### Computed elastic constant C11, shear modulus and mean nearest-neighbour distance for crystals of space group Pm-3m that contain nitrogen

The table below lists the calculated elastic constant C11, shear modulus and mean nearest-neighbour distance of 9 crystals of space group Pm-3m that contain nitrogen. All values were obtained with PBEsol in Quantum ESPRESSO 7.5.

```json
[
  {"crystal": "Cr3InN", "C11 (GPa)": 455.0, "shear modulus (GPa)": 126.1, "mean nearest-neighbour distance (Å)": 2.095},
  {"crystal": "GaIn3N4", "C11 (GPa)": 290.5, "shear modulus (GPa)": 107.2, "mean nearest-neighbour distance (Å)": 2.280},
  {"crystal": "Sc3TlN", "C11 (GPa)": 237.0, "shear modulus (GPa)": 88.3, "mean nearest-neighbour distance (Å)": 2.390},
  {"crystal": "InNi3N", "C11 (GPa)": 332.4, "shear modulus (GPa)": 73.1, "mean nearest-neighbour distance (Å)": 2.067},
  {"crystal": "Ca3SbN", "C11 (GPa)": 135.2, "shear modulus (GPa)": 53.4, "mean nearest-neighbour distance (Å)": 2.601},
  {"crystal": "La3AlN", "C11 (GPa)": 146.9, "shear modulus (GPa)": 45.5, "mean nearest-neighbour distance (Å)": 2.724},
  {"crystal": "Ca3SiN", "C11 (GPa)": 113.0, "shear modulus (GPa)": 41.9, "mean nearest-neighbour distance (Å)": 2.568},
  {"crystal": "Sr3BiN", "C11 (GPa)": 104.0, "shear modulus (GPa)": 40.0, "mean nearest-neighbour distance (Å)": 2.799},
  {"crystal": "Ca3AuN", "C11 (GPa)": 119.9, "shear modulus (GPa)": 33.6, "mean nearest-neighbour distance (Å)": 2.579}
]
```

The elastic constant C11 ranges from 104.0 GPa for Sr3BiN up to 455.0 GPa for Cr3InN. There is a broad tendency for the shear modulus to be higher in crystals whose elastic constant C11 is higher. An exception is InNi3N: its elastic constant C11 is higher than that of GaIn3N4 (332.4 GPa against 290.5 GPa), yet its shear modulus is lower (73.1 GPa against 107.2 GPa). The mean elastic constant C11 is 359.3 GPa among the 3 crystals that contain indium and 142.7 GPa among the rest.